**Table of bulk modulus, density and band gap for crystals of space group R3m**

This table covers 18 crystals of space group R3m. For each, it gives the bulk modulus, density and band gap. We calculated them with PBE in VASP. Band gaps calculated with PBE are usually smaller than measured ones.

| crystal | bulk modulus (GPa) | density (g/cm³) | band gap (eV) |
|---|---|---|---|
| ScAlN2 | 157.5 | 3.281 | 3.0 |
| Al4GaAs4P | 68.9 | 3.667 | 1.2 |
| Al4GaAs5 | 66.1 | 3.888 | 1.1 |
| CsKPtBr3Cl3 | 8.7 | 3.972 | 1.6 |
| LiGaSe2 | 30.7 | 4.036 | 0.0 |
| Mg2Cd2Te3Se | 36.7 | 4.545 | 0.7 |
| MgAlInO4 | 157.1 | 4.739 | 2.5 |
| Ga5As4P | 63.6 | 4.876 | 0.4 |
| AlGa2In2As5 | 55.6 | 4.915 | 0.0 |
| NbCu3Se3S | 35.5 | 5.008 | 1.4 |
| Ga2In3As4P | 54.2 | 5.074 | 0.0 |
| AlGa3InSb5 | 43.4 | 5.083 | 0.0 |
| Cd5Te2Se2S | 40.8 | 5.308 | 0.0 |
| Zn4Te3Se | 46.2 | 5.359 | 0.6 |
| Bi3Sb5 | 33.5 | 7.568 | 0.0 |
| Y2Pt2SbAs | 99.7 | 9.137 | 0.0 |
| Y2Pt2BiSb | 92.9 | 10.010 | 0.0 |
| Ta3C2 | 269.6 | 14.546 | 0.0 |

There is no clear trend between the bulk modulus and the band gap among these crystals. Of all crystals here, Ta3C2 has the highest bulk modulus, with 269.6 GPa. At the other end is CsKPtBr3Cl3, with 8.7 GPa.